The table below lists the band gaps of 7 crystals that contain zinc, calculated with HSE06@PBE in GPAW. Prior to these calculations, the crystal structures were relaxed with PBEsol. The column for the mean atomic mass is derived from the formula of each crystal rather than from the calculations. Whether each of these crystals can actually be prepared is not determined by calculations of this type, and several exist only on paper.

| crystal | structure | band gap (eV) | mean atomic mass (u) |
|---|---|---|---|
| Mg4ZnO5 | I4/m | 5.24 | 24 |
| ZnP2 | P4_12_12 | 2.12 | 42 |
| Zn2Sn3O8 | P6_3mc | 3.23 | 47 |
| MgZnAl4Se8 | F-43m | 2.51 | 59 |
| Zn2Cd2TeSeS2 | Fmm2 | 1.64 | 78 |
| ZnCd2TeS2 | Cm | 1.56 | 80 |
| MgZnCd2Te4 | P222_1 | 2.01 | 103 |

Among these crystals, the band gap is largest for Mg4ZnO5 (5.24 eV) and smallest for ZnCd2TeS2 (1.56 eV). In most cases, a higher mean atomic mass is accompanied by a smaller band gap.

Compared with ZnP2, Zn2Sn3O8 has the higher mean atomic mass (47 u against 42 u) and nevertheless the larger band gap (3.23 eV against 2.12 eV), contrary to the tendency. Separating the 3 crystals that contain cadmium from the remainder gives mean values of the band gap of 1.74 eV and 3.27 eV, respectively.